## Calculated effective hole mass and minimum direct gap of crystals that contain tellurium

Using VASP, the effective hole mass and minimum direct gap of 11 crystals that contain tellurium were calculated with HSE06+D3. The results are tabulated below. The mean atomic mass is derived from the chemical formula rather than from the calculations.

\begin{tabular}{lrrrr}
\hline
crystal & structure & mean atomic mass (u) & hole mass (mₑ) & minimum direct gap (eV) \\
\hline
TeH6C8 & P2\_1 & 15.3 & 2.49 & 2.777 \\
Te2C & P4\_2/mnm & 89.1 & 0.66 & 2.354 \\
TeH5C5N3 & P-1 & 16.8 & 1.86 & 2.094 \\
La2Te2S & R-3m & 113.0 & 1.15 & 1.900 \\
Te2C & Pnma & 89.1 & 0.74 & 1.843 \\
YSiTe3 & P-31m & 100.0 & 0.34 & 1.728 \\
Bi6Te3Se4S2 & P-1 & 134.4 & 0.66 & 1.556 \\
InSiTe3 & P-31m & 105.1 & 0.39 & 1.321 \\
InBiTe3 & R3m & 141.3 & 0.41 & 1.254 \\
In2TeSe & P-3m1 & 109.1 & 0.23 & 0.968 \\
Bi2Te3 & R3m & 160.2 & 0.22 & 0.710 \\
\hline
\end{tabular}

The largest minimum direct gap in the table is found for TeH6C8 (2.777 eV), the smallest for Bi2Te3 (0.710 eV). Crystals with a larger effective hole mass mostly have a larger minimum direct gap as well. One exception is given by La2Te2S and Te2C (P4_2/mnm), with values of effective hole mass of 1.15 mₑ and 0.66 mₑ and values of minimum direct gap of 1.900 eV and 2.354 eV. Here the crystal with the larger effective hole mass, La2Te2S, has the smaller minimum direct gap. The mean minimum direct gap is 2.267 eV for the 4 crystals that contain carbon and 1.348 eV for all others.